**Mean nearest-neighbour distance and band gap across a set of crystals that contain arsenic**

The table gives calculated values of the mean nearest-neighbour distance and band gap for 9 crystals that contain arsenic. The calculations were done in the unnamed plane-wave code with r2SCAN.

```
crystal       structure  mean nearest-neighbour distance (Å)  band gap (eV)
Ga5Sb4As         P4/mmm                                2.986            0.0
Ge3As4            P-43m                                2.472            0.4
CaMg2AsN           C2/m                                2.242            1.0
AlGa2InSb3As         Pm                                2.602            0.0
Ga7Sb4As3            Cm                                2.521            0.2
LaAsO4         I4_1/amd                                1.819            4.9
Zn3As2P4          P-43m                                2.457            0.0
Ga4AsP3            Amm2                                2.370            1.7
CdAs               Pbca                                2.549            0.5
```

In most cases, a crystal with a larger band gap has a smaller mean nearest-neighbour distance. CdAs and Zn3As2P4 go against this tendency. CdAs has the larger band gap of the two (0.5 eV against 0.0 eV), but its mean nearest-neighbour distance (2.549 Å) is larger than that of Zn3As2P4 (2.457 Å). Taking only the 3 crystals that contain antimony, the mean band gap comes out as 0.1 eV, compared with 1.4 eV for the remaining ones.